Below are 8 sheets that contain germanium with their electron affinity, minimum direct gap and ionisation energy. All values are calculated: LDA, run in SIESTA. The structures were relaxed beforehand with PBE+D3(BJ).

| crystal | form | electron affinity (eV) | minimum direct gap (eV) | ionisation energy (eV) |
|---|---|---|---|---|
| GePbAs2 | 2 layers | 4.68 | 0.38 | 4.82 |
| GeP | 3 layers | 4.32 | 0.82 | 4.84 |
| GaGeTe | single layer | 4.25 | 0.91 | 5.09 |
| SiGe2P3 | single layer | 4.07 | 1.74 | 5.79 |
| SiGe5P6 | single layer | 4.18 | 1.79 | 5.80 |
| GeSnSe4 | single layer | 5.80 | 0.38 | 6.03 |
| GeSn3Se7S | single layer | 5.67 | 0.52 | 6.11 |
| GeSn2Se6 | single layer | 5.69 | 0.82 | 6.14 |

3 crystals contain phosphorus. Their minimum direct gap averages 1.45 eV, against 0.60 eV for the remaining ones. Crystals with a larger minimum direct gap mostly have a smaller electron affinity. GeSn2Se6 and GePbAs2 go against this. GeSn2Se6 has the larger minimum direct gap (0.82 eV against 0.38 eV), yet its electron affinity is larger: 5.69 eV against 4.68 eV.